The table below lists the calculated mean nearest-neighbour distance and density of 10 crystals that contain hafnium, obtained with PET-MAD-S 1.6 in UPET. Mean atomic masses need no calculation of this kind, since they follow from the formula.

```
crystal        structure  mean nearest-neighbour distance (Å)  mean atomic mass (u)  density (g/cm³)
HfTa2        cubic Laves                                 2.94                180.13           14.751
Hf4CuAg             C2/m                                 2.87                147.56           12.595
Hf3N4              Fd-3m                                 2.10                 84.50           10.726
HfWO4              I-4m2                                 2.02                 71.05            9.284
HfTiGe2             Pmma                                 2.68                 92.90            8.982
ZrHfTiN3            I4mm                                 2.19                 59.93            8.840
HfNb3Si2Ge2           Pm                                 2.55                 82.33            8.401
Zr2Hf2Si3Ge           Pm                                 2.59                 87.04            8.227
MgHfZnSnO6            R3                                 2.01                 48.29            7.073
HfBe5             P6/mmm                                 2.23                 37.26            6.119
```

Of all entries, HfTa2 shows the highest density (14.751 g/cm³), while HfBe5 shows the lowest (6.119 g/cm³). Next, set mean atomic mass against density. On the whole, the crystals with a higher mean atomic mass are those with a higher density. Against the tendency, Zr2Hf2Si3Ge combines a higher mean atomic mass than HfWO4 (87.04 u against 71.05 u) with a density that is lower (8.227 g/cm³ against 9.284 g/cm³). Why is Zr2Hf2Si3Ge less dense than HfWO4 despite its heavier atoms? Each atom occupies more space (17.6 Å³ against 12.7 Å³), and since density is mean atomic mass over volume per atom, this outweighs the extra mass. HfTiGe2 and Hf3N4 do not follow the tendency either. Here HfTiGe2 has the higher mean atomic mass, at 92.90 u against 84.50 u for Hf3N4, while its density is lower, with 8.982 g/cm³ against 10.726 g/cm³. Comparing HfTiGe2 with Hf3N4, we see that HfTiGe2 has the heavier atoms and yet the lower density. This follows from the room they take up, 17.2 Å³ per atom against 13.1 Å³, because density is mean atomic mass over volume per atom.